## Minimum direct gaps of crystals of two elements

In this section we look at 15 crystals of two elements, whose minimum direct gaps were calculated with SCAN in GPAW 26.7.0 and are given in the table below. The starting point for these calculations was a set of structures already relaxed with r2SCAN+D3(BJ). Only the mean atomic mass stands apart from the calculated values, because it is determined by the formula.

\begin{tabular}{lrrr}
\hline
crystal & structure & mean atomic mass (u) & minimum direct gap (eV) \\
\hline
SiO2 & CdI2 type & 20 & 7.535 \\
SiCl3 & C2/m & 34 & 5.441 \\
HfO2 & CdI2 type & 70 & 5.368 \\
SiBr3 & C2/m & 67 & 4.566 \\
SnF4 & I4/mmm & 39 & 4.223 \\
PbF4 & I4/mmm & 57 & 2.749 \\
SnO2 & CdI2 type & 50 & 2.655 \\
SiC & P6\_3/mmc & 20 & 1.974 \\
Se3Cl2 & P2\_1/c & 62 & 1.866 \\
MoS2 & P6\_3/mmc & 53 & 1.716 \\
ZrSe2 & CdI2 type & 83 & 1.342 \\
GaTe & C2/m & 99 & 1.219 \\
ZrSe2 & P4\_2/nmc & 83 & 0.898 \\
SiTe2 & Ibam & 94 & 0.532 \\
ZrSe2 & I4\_1/amd & 83 & 0.473 \\
\hline
\end{tabular}

In the table, SiO2 has the largest minimum direct gap and ZrSe2 (I4_1/amd) the smallest, with values of 7.535 eV and 0.473 eV respectively. On the whole, crystals with a larger minimum direct gap tend to have a lower mean atomic mass, although the trend is not without exceptions. HfO2 is one case that doesn't fit. Its minimum direct gap of 5.368 eV is larger than the 1.974 eV of SiC. Its mean atomic mass of 70 u is higher than the 20 u of SiC. The 3 crystals that contain oxygen have a mean minimum direct gap of 5.186 eV, while the remaining ones average 2.250 eV. The crystals SiCl3 and HfO2 have nearly the same minimum direct gap, 5.441 eV and 5.368 eV, yet their mean atomic mass differs clearly, at 34 u for SiCl3 and 70 u for HfO2.